Point defects in crystals that contain indium and their calculated change in volume per atom and distance to the site's neighbours

This table covers 15 point defects in crystals that contain indium. For each crystal it gives the change in volume per atom and distance to the site's neighbours. The values come from calculations with PBEsol, run in VASP 6.6.1.

```
crystal       crystal structure                                             defect  change in volume (%)  mean distance to neighbours (Å)
CaIn2Si2                   Cmm2                         Sb-doped, cell of 30 atoms                  2.34                           2.9307
GaIn3Sb2As2                P3m1                         Pb-doped, cell of 32 atoms                  2.02                           2.8428
InAs                       R-3m  12.5% Sn, +0.8% biaxial strain in the (111) plane                  0.18                           2.8346
In2Cu3Ag3                  Pmm2                                             25% Cd                 -0.49                           2.8094
AlGaIn2SbAs3               Pmm2                         Pb-doped, cell of 32 atoms                  1.45                           2.7985
AlIn2Sb3                   P3m1                                           12.5% Ge                 -0.41                           2.7159
InAgSe2                    R-3m                                           14.3% Zn                 -1.71                           2.6810
AlInAsP                  Pmn2_1                                           12.5% Sn                  0.62                           2.6073
CuInS2                 P6_3/mmc                         Ge-doped, cell of 32 atoms                 -1.14                           2.5569
Al2InP3                      Cm                         Hf-doped, cell of 36 atoms                 -0.11                           2.4987
In5As4P                      Cm                                           6.67% Zn                 -2.08                           2.4310
Sc4InN5                  I4/mmm                         Cd-doped, cell of 50 atoms                  0.20                           2.3544
GaInN2                    P-4m2                         Hg-doped, cell of 32 atoms                  2.46                           2.2659
Al2Ga3InN6                 P3m1                         Mg-doped, cell of 36 atoms                  1.28                           2.0755
AlGa4InN6                  P3m1                                             25% Fe                 -0.73                           1.9523
```

Hg-doped GaInN2 has the largest change in volume per atom in the table, at 2.46 %. In5As4P with 6.67% Zn has the smallest, at -2.08 %. No clear link between the distance to the site's neighbours and the change in volume per atom appears in this table. Consider the 5 crystals that contain gallium. Their change in volume per atom has a mean of 1.30 %. The other crystals have a mean change in volume per atom of -0.26 %.